The table below lists the lattice parameter a and band gap of 12 crystals of space group P-4m2, calculated with revPBE in GPAW.

```
crystal  a (Å)  band gap (eV)
GaAlN2    3.20          2.465
TiGeO4    3.33          1.883
HfGeO4    3.48          0.862
AlBAs2    3.71          0.617
GaBAs2    3.72          0.460
InBAs2    3.80          0.000
Si3Pb     4.12          0.000
ZnCdSe2   4.24          0.755
GaInAs2   4.25          0.000
In2AsP    4.32          0.000
Cd2TeSe   4.57          0.475
AlInBi2   4.72          0.000
```

The sequence AlBAs2 0.617 eV, GaBAs2 0.460 eV, InBAs2 0.000 eV follows one element down its group while the other elements stay the same. Over this sequence the band gap goes down at each step. In general, the lattice parameter a is smaller where the band gap is larger. The trend does not hold for all pairs. The band gap of Cd2TeSe is larger than that of InBAs2 (0.475 eV against 0.000 eV), but its lattice parameter a is larger (4.57 Å against 3.80 Å). Separating out the 4 crystals that contain indium gives a mean band gap of 0.000 eV for this subset and 0.940 eV for the others.